The rows hold 11 crystals of space group C2/m. Their volume per atom and density are calculated values, obtained with LDA in CP2K. Mean atomic masses follow from the formulas. They are not results of the calculations.

```
crystal      volume per atom (Å³)  mean atomic mass (u)  density (g/cm³)
Si3C                         14.5                    24             2.76
Ga2O3                        10.4                    37             5.99
ScGaCu2O4                    11.5                    38             5.51
Si4Sn                        21.9                    46             3.51
Y2InCu3O6                    14.3                    48             5.59
SiSnC                        16.4                    53             5.35
ZnCd2O3                      12.9                    56             7.26
Ca2Si2Te3S3                  23.5                    62             4.36
In4Te3S3                     26.4                    94             5.91
Ni3Te4                       19.5                    98             8.37
MnSbTe3                      28.2                   112             6.60
```

No crystal in the table exceeds MnSbTe3 in volume per atom, at 28.2 Å³. None falls below Ga2O3, at 10.4 Å³. Where the mean atomic mass is higher, the volume per atom is mostly larger too.

ZnCd2O3 breaks the tendency. With 56 u, its mean atomic mass is higher than the 46 u of Si4Sn. Its volume per atom of 12.9 Å³ is smaller than the 21.9 Å³ of Si4Sn. Here too the tendency fails. The mean atomic mass of ScGaCu2O4 (38 u) is higher than that of Si3C (24 u), but the volume per atom of ScGaCu2O4 (11.5 Å³) is smaller than that of Si3C (14.5 Å³). Of the crystals, 4 contain tellurium. Their mean volume per atom is 24.4 Å³, against 14.6 Å³ for the others.